**Calculated volume per atom, density and formation energy for crystals of space group Cm that contain tin**

We calculated the volume per atom, density and formation energy for 17 crystals of space group Cm that contain tin, using PET-MAD-S 1.6 in UPET, and collected the results in the table that follows. The mean atomic mass isn't a result of the calculations. It follows directly from the formula.

\begin{tabular}{lrrrr}
\hline
crystal & volume per atom (Å³) & density (g/cm³) & mean atomic mass (u) & formation energy (eV/atom) \\
\hline
Zn2Cd2SnTe5 & 33.783 & 5.5 & 111 & -0.436 \\
Sn2Pb3Te4Se & 33.266 & 7.2 & 145 & -0.448 \\
Sc2GeSnTe5 & 30.723 & 5.5 & 102 & -0.825 \\
Sn2Sb2Se5 & 29.102 & 5.6 & 97 & -0.306 \\
SiSn & 26.892 & 4.5 & 73 & 0.141 \\
PtSnTe2S2 & 26.869 & 6.5 & 106 & -0.354 \\
GaSn11 & 26.707 & 7.1 & 115 & 0.135 \\
SiGe3Sn2 & 26.290 & 5.1 & 81 & 0.065 \\
GeSn2Sb & 26.020 & 6.9 & 108 & 0.179 \\
CdHgSn3Se5 & 25.988 & 6.8 & 106 & -0.407 \\
Si3Sn2 & 25.612 & 4.2 & 64 & 0.135 \\
Si2Sn & 24.672 & 3.9 & 58 & 0.133 \\
Si7Ge3Sn2 & 22.902 & 3.9 & 54 & 0.109 \\
Si3Ge4SnPbC & 21.583 & 5.5 & 71 & 0.316 \\
Si2Ge3Sn2C & 21.482 & 5.1 & 65 & 0.410 \\
Si10SnC & 19.262 & 3.0 & 34 & 0.209 \\
Ba2Sn2N3F3 & 16.569 & 6.1 & 61 & -1.459 \\
\hline
\end{tabular}

There is a tendency here: where the mean atomic mass is higher, the density is usually higher too. Compare SiGe3Sn2 with Ba2Sn2N3F3. The mean atomic mass is higher for SiGe3Sn2 (81 u against 61 u), but the density of SiGe3Sn2 is lower (5.1 g/cm³ against 6.1 g/cm³). So SiGe3Sn2 has the heavier atoms and still the lower density, because its atoms take up more room, 26.290 Å³ each compared with 16.569 Å³ in Ba2Sn2N3F3. We see the same kind of exception again with Zn2Cd2SnTe5 and PtSnTe2S2. Here Zn2Cd2SnTe5 has the higher mean atomic mass, 111 u against 106 u for PtSnTe2S2, so you might expect its density to follow, but the density of Zn2Cd2SnTe5 is lower, at 5.5 g/cm³ compared with 6.5 g/cm³. Zn2Cd2SnTe5 is less dense than PtSnTe2S2 even though its atoms are heavier, and the reason is that they take up more room, with a volume per atom of 33.783 Å³ against 26.869 Å³. Of the crystals here, 8 contain silicon. Their mean density is 4.4 g/cm³, against 6.4 g/cm³ for the others. Of all the crystals here, the density is highest for Sn2Pb3Te4Se (7.2 g/cm³) and lowest for Si10SnC (3.0 g/cm³).